For each of 14 films that contain germanium, the table gives the work function and density of states near the Fermi level as calculated with r2SCAN+rVV10 in VASP. The geometries come from a prior relaxation carried out with r2SCAN.

| crystal | crystal structure | film | work function (eV) | DOS within 0.2 eV of the Fermi level (states/eV per atom) |
|---|---|---|---|---|
| Li2CdGe(110) | Heusler | 9.0 Å | 3.6 | 0.24 |
| LaPd2Ge2(100) | I4/mmm | 8.7 Å | 4.1 | 0.58 |
| TiNiGe2(010) | Pmn2_1 | 11.5 Å | 4.1 | 0.51 |
| ZrTiSi3Ge(100) | C2 | 8.7 Å | 4.1 | 0.45 |
| Ti2SiGe(010) | C2/m | 9.1 Å | 4.2 | 0.82 |
| LiPd2Ge(110) | Heusler | 10.6 Å | 4.2 | 0.42 |
| LaRhGe3(100) | I4mm | 4.4 Å | 4.3 | 0.64 |
| MoSiGe(010) | Fdd2 | 4.4 Å | 4.4 | 0.72 |
| WMoSi3Ge(010) | Amm2 | 4.6 Å | 4.5 | 0.55 |
| TiCoSiGe(100) | Pmn2_1 | 7.6 Å | 4.6 | 0.68 |
| CoPtSiGe(010) | Pmc2_1 | 12.1 Å | 4.7 | 0.32 |
| TiPtGe2(010) | Pmc2_1 | 6.4 Å | 4.8 | 0.55 |
| WGe2(100) | I4/mmm | 8.3 Å | 4.9 | 0.50 |
| HfNiGe2(100) | Pmn2_1 | 3.9 Å | 5.0 | 0.35 |

There is no clear trend linking the work function to the density of states near the Fermi level in these results. The largest work function in the table belongs to HfNiGe2(100) (5.0 eV), the smallest to Li2CdGe(110) (3.6 eV).